# Crystals that contain nickel: net spin moments per atom

We report here the net spin moments per atom of 9 crystals that contain nickel, as calculated at the RPBE level in SIESTA. Prior to these calculations, all structures were relaxed with PBEsol. The mean atomic mass is not a calculated quantity but follows directly from the chemical formula.

| crystal | net moment per atom (μB) | mean atomic mass (u) |
|---|---|---|
| FeNi (Fd-3m) | 1.65 | 57 |
| FeNi (P4/mmm) | 1.64 | 57 |
| Fe3Co2Ni7 (P-4m2) | 1.35 | 58 |
| MnFeNi6 (Cmmm) | 1.25 | 58 |
| MnFe2Ni9 (P4/mmm) | 1.22 | 58 |
| FeNi2Pt (P4/mmm) | 1.20 | 92 |
| Co2Ni2Ag (R-3m) | 0.94 | 69 |
| Ca2MnNiO6 (P4/mmm) | 0.26 | 29 |
| VNiAsO6 (Cc) | 0.22 | 31 |

The net spin moment per atom gives no useful indication of the mean atomic mass for the crystals listed here. The mean net spin moment per atom is 1.39 μB for the 6 crystals that contain iron and 0.47 μB for those that do not.